### Calculated outward shift of the neighbours and maximum shift of a host atom of point defects in crystals that contain selenium

Each row gives the calculated outward shift of the neighbours and maximum shift of a host atom of one of 17 point defects in crystals that contain selenium (PBE+D3(BJ), VASP).

| crystal | crystal structure | defect | mean outward shift of neighbours (Å) | max. shift of a host atom (Å) |
|---|---|---|---|---|
| TiSn2Se6 | P-3m1 | Sn vacancy, cell of 35 atoms | −0.084 | 1.05 |
| Hf3SeS5 | Cm | Hf vacancy (next to 4 S and 2 Se), cell of 26 atoms | 0.079 | 1.01 |
| GaIn3TeSe3 | P3m1 | Ga vacancy, cell of 31 atoms | −0.540 | 1.01 |
| Al3Ga5Se6S2 | P3m1 | Al vacancy (site 1 of 3), cell of 47 atoms | 0.031 | 0.77 |
| ZrSnSe4 | P-3m1 | Se vacancy (site 2 of 4), cell of 35 atoms | 0.331 | 0.36 |
| Mo2Sn2SeS7 | Pm | Sn vacancy (next to 6 S), cell of 23 atoms | −0.068 | 0.23 |
| In4Te2SeS | P3m1 | In-on-Se antisite, cell of 32 atoms | 0.013 | 0.17 |
| PtSe2 | CdI2 type | Se-on-Pt antisite, cell of 27 atoms | 0.137 | 0.14 |
| Ga3InSe2S2 | P3m1 | Ga-on-Se antisite (site 1 of 2), cell of 32 atoms | 0.079 | 0.13 |
| WSeS | P-3m1 | W vacancy, cell of 23 atoms | −0.028 | 0.12 |
| Sn2Te2SeS | P3m1 | Te vacancy (site 2 of 2), cell of 23 atoms | −0.014 | 0.11 |
| NbW3SeS7 | Pm | S vacancy (site 7 of 7), cell of 23 atoms | −0.050 | 0.09 |
| WMoSe3S | P3m1 | Se vacancy (site 3 of 3), cell of 23 atoms | −0.065 | 0.08 |
| Mo2SeS3 | P-3m1 | Se-on-S antisite (site 2 of 3), cell of 36 atoms | 0.041 | 0.05 |
| NbMo3SeS7 | P3m1 | Nb-on-Mo antisite (site 2 of 3), cell of 36 atoms | 0.033 | 0.04 |
| TaMoSe4 | P-6m2 | Mo-on-Ta antisite, −0.75% biaxial strain in the (0001) plane, cell of 24 atoms | −0.029 | 0.03 |
| WMoTeSe3 | P3m1 | Mo-on-W antisite (next to 6 Se), cell of 36 atoms | −0.002 | 0.01 |

Of all entries, the Sn vacancy in TiSn2Se6 has the largest maximum shift of a host atom, at 1.05 Å, while the Mo-on-W antisite in WMoTeSe3 has the smallest, at 0.01 Å. In this table, maximum shift of a host atom and outward shift of the neighbours show no clear relation.